The following table gathers calculated Young's modulus and bulk modulus for 7 crystals that contain bismuth. The calculations were performed in UPET 0.3.1 at the PET-MAD-S 1.6 level. It should be borne in mind that the mean atomic mass follows from the formula rather than from the calculations.

```
crystal           Young's modulus (GPa)  bulk modulus (GPa)  mean atomic mass (u)
Pt2Bi3Sb (R-3)                      101                94.0                 189.8
GaIn3BiP3 (Pmm2)                     74                57.5                  89.5
Al2In2BiAs3 (Pm)                     71                54.6                  89.7
GaInBiSb (P3m1)                      57                40.6                 128.8
AuSn2Bi (P-3m1)                      50                65.5                 160.8
NaBiTeSe (R3m)                       47                32.3                 109.6
CdSnBi2 (I-42d)                      38                37.6                 162.3
```

The bulk modulus ranges from 32.3 GPa for NaBiTeSe to 94.0 GPa for Pt2Bi3Sb. In most cases, the crystal with the higher Young's modulus of a given pair is also the one with the higher bulk modulus. The tendency does not hold for Al2In2BiAs3 and AuSn2Bi. Although the Young's modulus of Al2In2BiAs3 is higher (71 GPa as against 50 GPa), its bulk modulus of 54.6 GPa is lower than the 65.5 GPa of AuSn2Bi.